## Table of density and mean nearest-neighbour distance for crystals of space group C2/m

We calculated the density and mean nearest-neighbour distance of 9 crystals of space group C2/m with PBEsol, using GPAW, and list them in the following table. The mean atomic mass is not a calculated result but follows from the chemical formula.

| crystal | density (g/cm³) | mean nearest-neighbour distance (Å) | mean atomic mass (u) |
|---|---|---|---|
| Ba2Ni5Ge4 | 7.0 | 2.4854 | 78.1 |
| CaAl2Ga2 | 3.8 | 2.6843 | 46.7 |
| Al8Sn3C3 | 4.1 | 2.1496 | 43.4 |
| ZnAl4SnO8 | 4.7 | 1.8994 | 30.0 |
| Cu6Ag | 9.5 | 2.5216 | 69.9 |
| MoP2 | 6.1 | 2.3828 | 52.6 |
| AlGaTe3 | 5.6 | 2.6617 | 95.9 |
| Pb5Se3S2 | 8.2 | 2.9800 | 133.7 |
| Sc3NiSi3 | 4.0 | 2.4993 | 39.7 |

ZnAl4SnO8 sits at the bottom of the mean nearest-neighbour distance range with 1.8994 Å, and Pb5Se3S2 at the top with 2.9800 Å. Across the table, a larger mean nearest-neighbour distance and a higher mean atomic mass generally occur together. CaAl2Ga2 runs against this trend: its mean nearest-neighbour distance is larger than that of Ba2Ni5Ge4 (2.6843 Å against 2.4854 Å), yet its mean atomic mass is lower (46.7 u against 78.1 u). The comparison of Sc3NiSi3 with MoP2 also runs against the tendency. Sc3NiSi3 has a larger mean nearest-neighbour distance, 2.4993 Å compared with 2.3828 Å, while its mean atomic mass, 39.7 u, is lower than that of MoP2, 52.6 u.